Calculated mean nearest-neighbour distance, band gap and density for crystals that contain scandium

Below are calculated values of the mean nearest-neighbour distance, band gap and density for 10 crystals that contain scandium. The method throughout was PBEsol, run in SIESTA. Unlike the other columns, the mean atomic mass is not a computed quantity but follows from the formula.

```
crystal      structure  mean nearest-neighbour distance (Å)  mean atomic mass (u)  band gap (eV)  density (g/cm³)
ScZnGaO4           R3m                                 1.97                 34.87            2.4             5.11
ScGa2In3N6          Cm                                 2.03                 51.08            0.8             6.04
LiScS2            R-3m                                 2.57                 29.00            1.3             2.78
ScNbSiGeTe8         Cm                                 2.73                104.95            0.0             6.39
Sc2O3             C2/m                                 2.07                 27.58            3.5             4.18
YSc2AlN4          P2/m                                 2.22                 32.73            0.2             4.75
YScAl2O6         P-3m1                                 1.93                 28.38            3.8             4.26
YScTi2O6         P-3m1                                 2.02                 32.56            0.0             4.53
LaScO3            P2/m                                 2.18                 46.37            2.8             5.60
ScInAg2O4        P-3m1                                 2.09                 54.94            0.7             6.41
```

Of the crystals listed, ScInAg2O4 has the highest density, at 6.41 g/cm³, whilst LiScS2 has the lowest, at 2.78 g/cm³. On the whole, crystals with a higher mean atomic mass also have a higher density. The tendency is not without exceptions. It does not hold for LiScS2 against Sc2O3: mean atomic mass 29.00 u against 27.58 u, but density 2.78 g/cm³ against 4.18 g/cm³, so the density of LiScS2 is lower. LiScS2 is less dense than Sc2O3 despite its heavier atoms, because they take up more room (17.30 Å³ per atom against 10.95 Å³).